The table lists the density, lattice parameter c and mean nearest-neighbour distance of 15 crystals of space group Cc, calculated with LDA in GPAW 26.7.0. The column of mean atomic masses follows from the formulas and requires no calculation of the crystals.

\begin{tabular}{lrrrr}
\hline
crystal & density (g/cm³) & c (Å) & mean atomic mass (u) & mean nearest-neighbour distance (Å) \\
\hline
Ga2Te3 & 5.9 & 7.828 & 104.4 & 2.5764 \\
Ga3AlAs4 & 5.0 & 7.653 & 67.0 & 2.4348 \\
Pd4Ge2SnPb & 10.8 & 7.188 & 112.1 & 2.5461 \\
Ga2S3 & 3.8 & 6.962 & 47.1 & 2.2501 \\
Ga3As2P & 5.0 & 6.812 & 65.0 & 2.3835 \\
Al3AsP2 & 2.9 & 6.737 & 36.3 & 2.3668 \\
Al3GaP4 & 2.8 & 6.659 & 34.3 & 2.3527 \\
Zn3SeS2 & 4.8 & 6.578 & 56.5 & 2.3053 \\
Be3Te2S & 4.7 & 6.481 & 52.4 & 2.1933 \\
Al3BP4 & 2.5 & 6.309 & 27.0 & 2.1534 \\
Nb3AsP2 & 7.3 & 6.122 & 69.3 & 2.5042 \\
ZrSiN2O & 3.6 & 5.316 & 32.7 & 1.7213 \\
HfSiN2O & 5.6 & 5.313 & 50.1 & 1.7199 \\
TiSiN2O & 2.9 & 5.057 & 24.0 & 1.7038 \\
SiGeN2O & 3.8 & 4.969 & 28.9 & 1.6951 \\
\hline
\end{tabular}

A larger mean nearest-neighbour distance is mostly accompanied by a larger lattice parameter c in this table. Nb3AsP2 and Ga2S3 do not follow this trend. Nb3AsP2 has the larger mean nearest-neighbour distance (2.5042 Å against 2.2501 Å), but its lattice parameter c is smaller (6.122 Å against 6.962 Å). In the series TiSiN2O 5.057 Å, ZrSiN2O 5.316 Å, HfSiN2O 5.313 Å, one element is replaced by the next member down its group, and the lattice parameter c does not change monotonically.